Calculated density and basal-plane Drude plasma energy of crystals of two elements

This table lists the density and basal-plane Drude plasma energy of 11 crystals of two elements, which I calculated with PBEsol in VASP 6.6.1.

| crystal | density (g/cm³) | basal-plane Drude plasma energy (eV) |
|---|---|---|
| Ba2N (R-3m) | 4.81 | 2.59 |
| TiAg (P-3m1) | 7.76 | 3.00 |
| Ti2Cd (I4/mmm) | 6.55 | 3.50 |
| Al2Mo (P4/mmm) | 4.43 | 3.95 |
| AlCo (NiAs type) | 5.99 | 4.43 |
| InPd3 (I4/mmm) | 11.51 | 5.33 |
| Zn3Pt (P-6m2) | 11.37 | 6.45 |
| CoCu2 (CdI2 type) | 9.37 | 6.67 |
| AuPt (P4/mmm) | 20.36 | 7.12 |
| Ru5Mo (P-6m2) | 12.19 | 7.50 |
| CuAg (WC type) | 10.01 | 8.59 |

Of all the crystals here, AuPt has the highest density (20.36 g/cm³) and Al2Mo the lowest density (4.43 g/cm³). Crystals with a higher basal-plane Drude plasma energy mostly have a higher density as well. Compare Al2Mo with TiAg. With 3.95 eV against 3.00 eV, Al2Mo has a higher basal-plane Drude plasma energy, yet its density of 4.43 g/cm³ is lower than the 7.76 g/cm³ of TiAg. CoCu2 is a further exception when compared with InPd3. Its basal-plane Drude plasma energy of 6.67 eV is higher than the 5.33 eV of InPd3, and still its density of 9.37 g/cm³ is lower than the 11.51 g/cm³ of InPd3.